Overview of shear modulus, lattice parameter c and effective electron mass in crystals with the wurtzite structure

Values of shear modulus, lattice parameter c and effective electron mass were calculated for 7 crystals with the wurtzite structure using LDA in GPAW and are tabulated here.

```
crystal  shear modulus (GPa)  c (Å)  electron mass (mₑ)
SiC                    189.6   5.03                0.35
MgS                     18.2   6.36                0.25
GaN                    106.0   5.20                0.18
ZnS                     37.2   6.13                0.17
CdS                     18.4   6.63                0.11
CdTe                    15.7   7.40                0.06
CdSe                    16.2   6.93                0.05
```

There is an inverse tendency: where the shear modulus is higher, the lattice parameter c is usually smaller. The tendency does not hold for CdS and MgS. Although CdS has a higher shear modulus (18.4 GPa against 18.2 GPa), its lattice parameter c is larger (6.63 Å against 6.36 Å).

At 189.6 GPa, the shear modulus of SiC is the highest in the set. The shear modulus of CdTe, 15.7 GPa, is the lowest. Of the crystals listed, 3 contain cadmium. Their mean shear modulus is 16.8 GPa, while the others average 87.8 GPa. For CdS 18.4 GPa, CdSe 16.2 GPa, CdTe 15.7 GPa, where only one element changes down a group, each step gives a smaller value of shear modulus.